Computed with r2SCAN+rVV10 (unnamed code): density, elastic constant C13 and Young's modulus for 15 crystals that contain germanium.

```
crystal    structure  density (g/cm³)  C13 (GPa)  Young's modulus (GPa)
MgZnGe2O6         R3            5.661         98                    237
MgGeO3           R-3            5.000         90                    277
SiGe3          P-4m2            4.673         51                    143
Ge2SeS          R-3m            5.167         44                    124
Ge3Sn          P-4m2            5.484         43                    104
Ge3Pb          P-4m2            6.596         39                     80
GeSn2Se2S       P3m1            5.553         27                     56
InGe2SbS5       P3m1            4.519         25                     48
InGe2BiS5       P3m1            5.145         25                     42
GeTe             R3m            6.128         20                     68
ScInGe2S5       P3m1            3.909         19                     36
ZnGe2SnO5       P3m1            5.180         18                     46
HfZnGe2O5       P3m1            5.864         17                     49
Sc4GeTe7       P-3m1            5.382         14                     51
SiGeS4         P-4m2            2.945         12                     53
```

Where the elastic constant C13 is higher, the Young's modulus is mostly higher as well. Compare InGe2BiS5 and SiGeS4: the elastic constant C13 of InGe2BiS5 is higher (25 GPa against 12 GPa), while its Young's modulus is lower (42 GPa against 53 GPa). Averaged over the 4 crystals that contain oxygen, the Young's modulus is 152 GPa, against 73 GPa for the rest. The Young's modulus ranges from 36 GPa for ScInGe2S5 to 277 GPa for MgGeO3.